Change in volume per atom and maximum gap near the Fermi level of point defects in crystals that contain nitrogen

Calculated values of the change in volume per atom and maximum gap near the Fermi level are reported for 14 point defects in crystals that contain nitrogen. VASP was used throughout, with r2SCAN as the method.

| crystal | crystal structure | defect | change in volume (%) | max. gap near the Fermi level (eV) |
|---|---|---|---|---|
| Sc3AlN4 | R-3m | Sn-doped, cell of 32 atoms | 2.13 | 0.7 |
| Al3InN4 | Pm | 12.5% C | 1.52 | 1.8 |
| Si3N4 | I-43d | 12.5% O | 1.59 | 3.8 |
| Mg3WN4 | Pmn2_1 | Ta-doped, cell of 32 atoms | 0.68 | 3.9 |
| YScInN3 | C2/m | 16.7% Ge | 0.18 | 1.2 |
| Al2GaInN4 | I-4 | As-doped, cell of 32 atoms | 1.90 | 1.2 |
| Si3Sn3N8 | C2 | Ga-doped, cell of 28 atoms | 1.66 | 1.6 |
| Ga2PN | Cm | Se-doped, cell of 32 atoms | 1.50 | 0.6 |
| YSc6N7 | C2/m | 14.3% S | 6.98 | 0.5 |
| AlGa5N6 | R3 | As-doped, cell of 48 atoms | 3.19 | 2.2 |
| YSc3Al2N6 | Cm | 16.7% C | 3.15 | 1.3 |
| SiGe5N8 | Pm | 20% Ce | 6.84 | 1.7 |
| Al2GaN3 | Cm | Sn-doped, cell of 36 atoms | 3.14 | 3.1 |
| Mg4TiN4 | P-43m | 25% C | 4.36 | 1.3 |

Within this set, the maximum gap near the Fermi level and the change in volume per atom appear to be unrelated. The 3 crystals that contain indium have a mean change in volume per atom of 1.20 %, compared with 3.20 % for the others.